Crystals of two elements: density of states near the Fermi level, degree of spin polarisation near the Fermi level and maximum atomic spin moment

This table lists the density of states near the Fermi level, degree of spin polarisation near the Fermi level and maximum atomic spin moment of 15 crystals of two elements, as calculated with revPBE in FLEUR MaX-R8.1. Relaxation of the structures had been done with PBE in advance. The mean atomic mass is not a calculated result but follows from the formula.

```
crystal	DOS within 0.2 eV of the Fermi level (states/eV per atom)	degree of spin polarisation (%)	max. spin moment of an atom (μB)	mean atomic mass (u)
VO2 (P4_2/mnm)	0.51	98.5	0.954	28
MnSi2 (I4/mmm)	0.28	73.0	1.023	37
MnSi2 (fluorite)	0.66	33.1	1.608	37
MnSi (P2_13)	0.59	56.5	1.012	42
CoSi (CsCl type)	0.80	58.3	0.648	44
Fe3Si (Pm-3n)	0.77	10.5	2.236	49
TiCo (CsCl type)	0.85	50.8	0.988	53
CoCu2 (I4/mmm)	0.80	61.2	1.702	62
Fe3Pd (Cu3Au type)	1.13	75.1	2.806	68
FePd (R-3m)	0.91	68.8	2.985	81
Co3Ir (Pmm2)	1.08	21.9	1.845	92
Ni3Pt (Cu3Au type)	1.59	69.4	0.769	93
NiPt2 (fluorite)	1.23	41.9	0.914	150
CrIr3 (Cu3Au type)	0.73	42.0	1.784	157
NdPt5 (P6/mmm)	3.40	78.9	3.224	187
```

Density of states near the Fermi level ranges from 0.28 states/eV per atom for MnSi2 (I4/mmm) to 3.40 states/eV per atom for NdPt5. Mean atomic mass and density of states near the Fermi level tend to rise together here: a higher density of states near the Fermi level mostly comes with a higher mean atomic mass. Not every pair follows this. For Fe3Pd, the density of states near the Fermi level is higher than for CrIr3 (1.13 states/eV per atom against 0.73 states/eV per atom), but the mean atomic mass is lower (68 u against 157 u). A mean density of states near the Fermi level of 2.07 states/eV per atom is found for the 3 crystals that contain platinum, against 0.76 states/eV per atom for the others.